## Crystals of space group P3m1 that contain phosphorus and their elastic constant C11 and lattice parameter c

The numbers below are calculated, not measured. They give elastic constant C11 and lattice parameter c for 6 crystals of space group P3m1 that contain phosphorus, from r2SCAN+rVV10 runs in VASP 6.6.1.

\begin{tabular}{lrr}
\hline
crystal & C11 (GPa) & c (Å) \\
\hline
Ga3P2N & 184.3 & 8.9304 \\
Al3P2N & 179.5 & 8.9505 \\
Ga3AsP2 & 167.7 & 9.5406 \\
Al3AsP2 & 162.9 & 9.5787 \\
AlGa2SbP2 & 143.7 & 9.8388 \\
In3AsP2 & 117.6 & 10.3095 \\
\hline
\end{tabular}

In3AsP2 has the lowest elastic constant C11 here, 117.6 GPa. At the other end is Ga3P2N, with 184.3 GPa. There's no exception in this table. The ranking by lattice parameter c is the ranking by elastic constant C11 in reverse.